We calculated the volume per atom and bulk modulus for 6 crystals that contain indium with vdW-DF-C09 in SIESTA, and the results are listed below. The mean atomic mass is worked out from the formula, not from the calculations.

| crystal | volume per atom (Å³) | bulk modulus (GPa) | mean atomic mass (u) |
|---|---|---|---|
| ScAlIn2O6 (R3) | 11.5 | 177.14 | 39.8 |
| InAlN2 (P-4m2) | 13.0 | 157.02 | 42.5 |
| Nb6InCd (Pm-3) | 18.2 | 168.28 | 98.1 |
| In2SeS (P-6m2) | 27.8 | 35.10 | 85.2 |
| In2PN (P-4m2) | 20.6 | 84.65 | 68.7 |
| InN (zinc blende) | 15.9 | 123.48 | 64.4 |

The volume per atom runs from 11.5 Å³ for ScAlIn2O6 up to 27.8 Å³ for In2SeS. Crystals with a larger volume per atom mostly have a higher mean atomic mass as well. The trend is not followed by In2SeS and Nb6InCd. The volume per atom of In2SeS is larger (27.8 Å³, against 18.2 Å³ for Nb6InCd), while the mean atomic mass of In2SeS, at 85.2 u, is lower than the 98.1 u of Nb6InCd.